**Calculated effective electron mass and volume per atom for crystals that contain iodine**

We calculated the effective electron mass and volume per atom of 12 crystals that contain iodine with LDA, using GPAW. The results are summarized in the table.

```
crystal,structure,electron mass (mₑ),volume per atom (Å³)
Ca4SiIBr3,P-43m,0.152,35.09
BaI2,Pnma,0.518,38.91
Ca4SiI3Br,P-43m,0.196,37.75
Li4IN,R-3m,0.367,14.80
LiIO3,P6_3,0.583,12.08
RbPbI2Br,Pmmm,0.231,40.60
Cs4GeSnPb2I12,Pm,0.493,39.92
CsBa2PI2,P-6m2,0.367,40.72
Cs2GePbI6,Pmc2_1,0.492,39.24
InI,Cmcm,0.163,32.76
Cs2SnPbI6,Pmc2_1,0.466,40.62
CsKHI,P4mm,0.655,38.81
```

Knowing the effective electron mass of a crystal here says little about its volume per atom.